The density, lattice parameter c and lattice parameter b of crystals of space group Pm that contain arsenic

For 8 crystals of space group Pm that contain arsenic, the table gives the density, lattice parameter c and lattice parameter b. These are calculated values, obtained with HSE06 in VASP. The column with the mean atomic mass needs no calculation, since it follows from the formula.

```
crystal        density (g/cm³)   c (Å)  mean atomic mass (u)  b (Å)
Bi3As5Te6                 7.07  14.159                   126   4.15
Bi2SbAs5Te6               6.79  14.196                   120   4.13
AlGa4In3As8               5.20  14.274                    78   4.12
ScAlGa4In2As8             4.90  14.280                    74   4.11
BiSb2As5Te6               6.54  14.111                   114   4.11
Sc3AlGa4As8               4.30  14.368                    65   4.10
Sc2AlGa4InAs8             4.60  14.313                    69   4.10
Sb3As5Te6                 6.26  14.084                   108   4.10
```

Of all the crystals listed, Sc3AlGa4As8 has the largest lattice parameter c (14.368 Å) and Sb3As5Te6 the smallest (14.084 Å). The lattice parameter c and the mean atomic mass tend to move in opposite directions, so a larger lattice parameter c usually comes with a lower mean atomic mass. Compare Bi3As5Te6 and Sb3As5Te6. The lattice parameter c is larger for Bi3As5Te6 (14.159 Å against 14.084 Å), but the mean atomic mass of Bi3As5Te6 is higher (126 u against 108 u), contrary to the trend.